All values in the table were calculated with MACE-MPA-0 in MACE and give the maximum zone-centre phonon frequency without LO shift and mean nearest-neighbour distance of 7 crystals of three elements.

| crystal | max. phonon at Γ, no LO shift (cm⁻¹) | mean nearest-neighbour distance (Å) |
|---|---|---|
| CaLiPb2 (F-43m) | 195 | 3.352 |
| HgPbSe2 (P3m1) | 136 | 2.806 |
| Y3InN4 (I4/mmm) | 451 | 2.413 |
| Ga3Sb2N (Imm2) | 426 | 2.225 |
| GaBAs2 (R3m) | 383 | 2.209 |
| LiBSe2 (R3m) | 664 | 2.137 |
| TiSnO3 (I4/m) | 762 | 1.906 |

Where the mean nearest-neighbour distance is larger, the maximum zone-centre phonon frequency without LO shift is mostly lower. Compared with GaBAs2, Y3InN4 has the larger mean nearest-neighbour distance (2.413 Å against 2.209 Å), yet its maximum zone-centre phonon frequency without LO shift is higher, at 451 cm⁻¹ against 383 cm⁻¹. The mean nearest-neighbour distance ranges from 1.906 Å for TiSnO3 to 3.352 Å for CaLiPb2.